Overview of longitudinal speed of sound, elastic constant C44, elastic constant C11 and Poisson's ratio for crystals that contain aluminium

Below are 8 crystals that contain aluminium with their longitudinal speed of sound, elastic constant C44, elastic constant C11 and Poisson's ratio, as calculated in GPAW with revPBE.

<table>
<tr><th>crystal</th><th>structure</th><th>longitudinal speed of sound (km/s)</th><th>C44 (GPa)</th><th>C11 (GPa)</th><th>Poisson's ratio</th></tr>
<tr><td>InAlSb2</td><td>P-4m2</td><td>3.91</td><td>30.0</td><td>77.5</td><td>0.2564</td></tr>
<tr><td>AlSb</td><td>wurtzite</td><td>4.59</td><td>23.2</td><td>88.8</td><td>0.2499</td></tr>
<tr><td>Al2SbAs</td><td>P3m1</td><td>5.03</td><td>26.5</td><td>99.9</td><td>0.2505</td></tr>
<tr><td>Al2SbAs</td><td>P-4m2</td><td>5.09</td><td>41.8</td><td>104.9</td><td>0.2467</td></tr>
<tr><td>GaAlAs2</td><td>P3m1</td><td>5.16</td><td>31.5</td><td>117.8</td><td>0.2430</td></tr>
<tr><td>GaAlP2</td><td>P3m1</td><td>6.73</td><td>38.3</td><td>145.4</td><td>0.2502</td></tr>
<tr><td>VAlFe2</td><td>Heusler</td><td>7.66</td><td>135.4</td><td>387.5</td><td>0.2352</td></tr>
<tr><td>AlN</td><td>zinc blende</td><td>10.48</td><td>172.4</td><td>274.3</td><td>0.2424</td></tr>
</table>

There is a rough trend that the elastic constant C11 is higher where the longitudinal speed of sound is higher. The trend breaks for AlN and VAlFe2. AlN has a longitudinal speed of sound of 10.48 km/s and VAlFe2 one of 7.66 km/s, yet the elastic constant C11 is 274.3 GPa for AlN and 387.5 GPa for VAlFe2, so lower for AlN. Of all crystals in the table, VAlFe2 has the highest elastic constant C11 (387.5 GPa) and InAlSb2 the lowest elastic constant C11 (77.5 GPa).